### Crystals of space group P-3m1 that contain nitrogen: formation energy and lattice parameter a

The table lists the formation energy and lattice parameter a of 9 crystals of space group P-3m1 that contain nitrogen, calculated with PET-MAD-S 1.6 in UPET 0.3.1.

```
crystal  formation energy (eV/atom)  a (Å)
VWN2                        −0.7826   2.80
MgBe2N2                     −1.2297   2.94
ZrAlN2                      −1.3370   3.00
Al2InN3                     −0.8380   3.00
Ti6CN5                      −1.8510   3.01
ZrHfN2                      −1.9423   3.13
HfNb2N3                     −1.4174   3.21
Hf6CN5                      −1.8033   3.22
Zr6CN5                      −1.8459   3.27
```

The lattice parameter a ranges from 2.80 Å for VWN2 to 3.27 Å for Zr6CN5. In most cases, a larger lattice parameter a goes with a lower formation energy. The tendency does not hold for HfNb2N3 and Ti6CN5. The lattice parameter a of HfNb2N3 is larger, 3.21 Å against 3.01 Å, but its formation energy, −1.4174 eV/atom, is higher than that of Ti6CN5, −1.8510 eV/atom. The 3 crystals that contain hafnium have a mean lattice parameter a of 3.19 Å, the others one of 3.00 Å.